Calculations with PET-OMat-S in UPET gave the change in volume per atom and distance to the site's neighbours of 11 point defects in crystals that contain tin. These values are collected in the table.

<table>
<tr><th>crystal</th><th>crystal structure</th><th>defect</th><th>change in volume (%)</th><th>mean distance to neighbours (Å)</th></tr>
<tr><td>Ag5HgSn2</td><td>Pm</td><td>20% Pb</td><td>12.45</td><td>3.33</td></tr>
<tr><td>Sn3N4</td><td>P6_3/m</td><td>S-doped, cell of 28 atoms</td><td>3.63</td><td>2.50</td></tr>
<tr><td>Si4Ge2SnC3</td><td>Cm</td><td>11.1% B</td><td>1.32</td><td>1.97</td></tr>
<tr><td>SnSiO4</td><td>Cmmm</td><td>N-doped, cell of 24 atoms</td><td>0.97</td><td>1.80</td></tr>
<tr><td>SiGeSn</td><td>P3m1</td><td>25% As</td><td>0.91</td><td>2.51</td></tr>
<tr><td>Sn</td><td>P6_3/mmc</td><td>3.12% Sb</td><td>0.71</td><td>2.94</td></tr>
<tr><td>MgGa2SnAs4</td><td>I-42m</td><td>Al-doped, cell of 32 atoms</td><td>-0.14</td><td>2.50</td></tr>
<tr><td>GeSn</td><td>Pm</td><td>12.5% P</td><td>-0.50</td><td>2.59</td></tr>
<tr><td>MgAu2Sn2Pb</td><td>R3m</td><td>In-doped, cell of 24 atoms</td><td>-1.14</td><td>3.23</td></tr>
<tr><td>CoCuSn4</td><td>P4/mmm</td><td>Mn-doped, cell of 24 atoms</td><td>-1.36</td><td>2.72</td></tr>
<tr><td>SnC</td><td>Pnnm</td><td>12.5% As</td><td>-2.23</td><td>2.15</td></tr>
</table>

The change in volume per atom and the distance to the site's neighbours are not clearly related here. In change in volume per atom, Ag5HgSn2 with 20% Pb leads the table with 12.45 %. SnC with 12.5% As comes last with -2.23 %.